For 11 films with (010) faces that contain oxygen, the electron affinity, band gap and ionisation energy were computed at the HSE06@PBE level in GPAW and are listed here. The crystal structures had been relaxed with PBEsol before these calculations.

```
crystal         crystal structure    film  electron affinity (eV)  band gap (eV)  ionisation energy (eV)
Hf2In2O7(010)                C2/m   9.0 Å                    3.92            4.4                   8.320
MgSnO2(010)                P2_1/m   3.5 Å                    2.68            2.8                   5.508
Mg4ZnO5(010)                 Immm   8.4 Å                    1.84            4.5                   6.335
NbGaO4(010)                  Cmmm   6.7 Å                    3.64            4.8                   8.478
ZrHfO4(010)                  Pmmn   3.6 Å                    1.78            5.5                   7.271
Cs2BrClO6(010)                 Cm   6.4 Å                    1.51            5.9                   7.452
Bi2O3(010)                 P2_1/c   4.0 Å                    1.92            4.3                   6.209
TaAlO4(010)                  Pbcn  16.9 Å                    3.13            5.2                   8.357
Zn2CdO3(010)                 Imm2  20.0 Å                    5.74            1.7                   7.466
Na2SO4(010)                  Fddd  12.2 Å                    1.68            6.1                   7.813
MgZnO2(010)                Pmc2_1   5.6 Å                    3.09            3.8                   6.922
```

The largest band gap in the table was found for Na2SO4(010), at 6.1 eV. The smallest band gap was that of Zn2CdO3(010), at 1.7 eV. As a tendency, a larger band gap went with a smaller electron affinity in this table.

Hf2In2O7(010) and MgSnO2(010) went against the tendency. The band gap was larger for Hf2In2O7(010) (4.4 eV) than for MgSnO2(010) (2.8 eV), while the electron affinity of Hf2In2O7(010) (3.92 eV) was larger than that of MgSnO2(010) (2.68 eV). Averaged over the 3 crystals that contain zinc, the band gap was 3.3 eV. For the remaining crystals the mean was 4.9 eV.